# Films that contain oxygen: minimum direct gap and ionisation energy

Below are 10 films that contain oxygen. For each one the table gives the minimum direct gap and ionisation energy, as calculated with PBE in SIESTA 5.4.2. The geometries come from an earlier relaxation with PBEsol.

```
crystal	crystal structure	film	minimum direct gap (eV)	ionisation energy (eV)
SrLaGaO4(100)	I4mm	5.8 Å	2.30	4.1
Sc2O3(11-20)	P-3m1	10.1 Å	3.17	4.7
La2CdSnO6(001)	P2_1/c	6.0 Å	2.27	5.4
LiNbO3(11-20)	R3c	5.1 Å	3.51	6.2
MgGeO3(100)	–	11 Å, O at the surface	1.92	6.5
NbVO5(010)	Cm	7.4 Å	1.93	6.7
HfSnO4(100)	Cmmm	10.2 Å	1.15	7.2
Li2TaNbO6(010)	Amm2	9.8 Å	3.02	7.4
HfO2(100)	rutile	9.6 Å	4.27	7.6
SiGeO4(110)	I4_1md	4.3 Å	3.08	8.6
```

For these crystals, minimum direct gap and ionisation energy do not follow each other in any clear way. For minimum direct gap, the extremes are HfO2(100) (4.27 eV), with the largest value, and HfSnO4(100) (1.15 eV), with the smallest value.